**Computed density and maximum zone-centre phonon frequency without LO shift for a set of crystals of space group Pmm2 that contain oxygen**

The following table collects density and maximum zone-centre phonon frequency without LO shift for 12 crystals of space group Pmm2 that contain oxygen. These are calculated values, obtained with PBEsol using VASP. We should keep in mind that the mean atomic mass is taken from the formula. It is not a calculated result.

```
crystal,density (g/cm³),"max. phonon at Γ, no LO shift (cm⁻¹)",mean atomic mass (u)
TiSnPb2O6,8.5,718.8,67.7
RbLiTa2O6,7.2,842.6,55.0
ZrHfSe2O2,6.5,474.1,76.6
Ba2ZrTiO6,6.1,707.4,51.0
Cs2TaNbO6,6.0,865.9,63.6
WMoO6,5.6,959.5,47.0
Na2CdGeO4,5.3,596.3,36.9
Sr2ScNbO6,5.1,783.0,40.9
K2NbSbO6,5.1,794.2,38.9
Na2ZnGeO4,4.9,612.4,31.0
SrCaZrTiO6,4.6,815.3,36.3
Mg3ZnO4,3.8,549.0,25.3
```

In this table the mean atomic mass and the maximum zone-centre phonon frequency without LO shift show no clear relation to each other. The maximum zone-centre phonon frequency without LO shift of WMoO6, 959.5 cm⁻¹, is the highest in the table, while that of ZrHfSe2O2, 474.1 cm⁻¹, is the lowest. Although Na2CdGeO4 and SrCaZrTiO6 differ little in mean atomic mass (36.9 u against 36.3 u), their maximum zone-centre phonon frequencies without LO shift are clearly apart: 596.3 cm⁻¹ against 815.3 cm⁻¹.